Tabulated are calculated band gap, shear modulus and maximum zone-centre phonon frequency without LO shift (r2SCAN, the unnamed code) for 11 crystals that contain indium.

\begin{tabular}{lrrrr}
\hline
crystal & structure & band gap (eV) & shear modulus (GPa) & max. phonon at Γ, no LO shift (cm⁻¹) \\
\hline
YGa2InO6 & P-3m1 & 2.56 & 80 & 700 \\
GaInO3 & R3c & 2.44 & 82 & 657 \\
AlInAs2 & P-4m2 & 1.19 & 36 & 351 \\
GaIn2As2P & P3m1 & 0.15 & 34 & 356 \\
AlInBiAs & Pm & 0.00 & 26 & 321 \\
InAg2Au & P-6m2 & 0.00 & 21 & 159 \\
YSc2InAs4 & I4/mmm & 0.00 & 48 & 231 \\
Ga3InSb4 & Amm2 & 0.00 & 30 & 212 \\
GaInSb2 & P-4m2 & 0.00 & 27 & 200 \\
In4SbAsP2 & Cm & 0.00 & 29 & 307 \\
In2CuAu & P-3m1 & 0.00 & 18 & 201 \\
\hline
\end{tabular}

Extremes of shear modulus: GaInO3 at 82 GPa and In2CuAu at 18 GPa. Where the maximum zone-centre phonon frequency without LO shift is higher, the shear modulus is usually higher too. Counter to this, the shear modulus of AlInBiAs (26 GPa) is lower than that of Ga3InSb4 (30 GPa), although AlInBiAs has the higher maximum zone-centre phonon frequency without LO shift (321 cm⁻¹ against 212 cm⁻¹).